## The band gap and formation energy of crystals of space group I-4m2

Using r2SCAN in VASP, we obtain the band gap and formation energy of 13 crystals of space group I-4m2. The table below lists the results.

```
crystal	band gap (eV)	formation energy (eV/atom)
ZrHfSiSnO8	4.196	-3.01
LaNbSi2O8	2.657	-3.07
Al3Sb2As	1.305	-0.35
Sc2GeS4	0.547	-1.53
GeSb2Se4	0.000	-0.14
In3BiP2	0.000	-0.20
Si7C3	0.000	0.77
TaNbCN	0.000	-0.91
SnSb2Te4	0.000	-0.07
TaSi2C3	0.000	-0.01
GeSb2S4	0.000	-0.14
MgGaCu2	0.000	-0.08
TlAgSe2	0.000	-0.03
```

Where the formation energy is higher, the band gap is mostly smaller. Compared with LaNbSi2O8, ZrHfSiSnO8 has a higher formation energy, −3.01 eV/atom against −3.07 eV/atom, but a band gap that is larger, 4.196 eV against 2.657 eV.